Maximum gap near the Fermi level, maximum shift of a host atom and outward shift of the neighbours for a set of tellurium vacancies

This table contains calculated values of maximum gap near the Fermi level, maximum shift of a host atom and outward shift of the neighbours for 17 tellurium vacancies. All calculations were done in the unnamed plane-wave code using r2SCAN.

```
crystal,crystal structure,defect,max. gap near the Fermi level (eV),max. shift of a host atom (Å),mean outward shift of neighbours (Å)
Sn3Te2S,P-3m1,"Te vacancy, cell of 23 atoms",0.31,0.550,-0.2
GaCuHg2Te4,I-4,"Te vacancy, cell of 31 atoms",0.39,1.709,-0.1
ScBiSb2Te6,–,"Te vacancy (site 2 of 6), sheet, cell of 19 atoms",0.43,0.279,0.0
Bi3SbTe6,–,"Te vacancy (site 5 of 6), sheet, cell of 19 atoms",0.49,0.305,-0.1
Cd3Hg3Te5S,Cm,"Te vacancy (site 3 of 5), cell of 35 atoms",0.65,1.830,-0.2
Cu3TeS3Cl,R3m,"Te vacancy, cell of 31 atoms",0.70,0.524,-0.2
HgCdTe2,Cm,"Te vacancy (site 6 of 6), cell of 35 atoms",0.72,2.364,-0.2
ZnHg2Te3,Cm,"Te vacancy (site 3 of 6), cell of 23 atoms",0.79,1.454,-0.1
La5AgTe8,I-4,"Te vacancy (site 1 of 2), cell of 27 atoms",1.18,2.142,0.1
WTeSe,–,"Te vacancy, sheet, cell of 35 atoms",1.19,0.232,-0.1
MgZnCdTe3,P3m1,"Te vacancy (next to 4 Mg), cell of 47 atoms",1.33,0.523,-0.3
BaTe,CsCl type,"Te vacancy, cell of 31 atoms",1.39,0.259,0.2
Zn5CdTe6,Cm,"Te vacancy (site 3 of 6), cell of 23 atoms",1.55,1.333,0.0
MgZn4Te5,R3m,"Te vacancy (site 3 of 5), cell of 29 atoms",1.58,0.519,-0.3
ZnBe2Cd3Te6,P1,"Te vacancy (site 4 of 6), cell of 35 atoms",1.88,1.346,0.0
MgZn2Te3,Imm2,"Te vacancy (next to 2 Mg and 2 Zn), cell of 29 atoms",2.05,0.991,-0.3
Cs3TeF,Pm-3m,"Te vacancy, cell of 34 atoms",2.09,0.078,0.1
```

The values show no clear connection between maximum gap near the Fermi level and maximum shift of a host atom.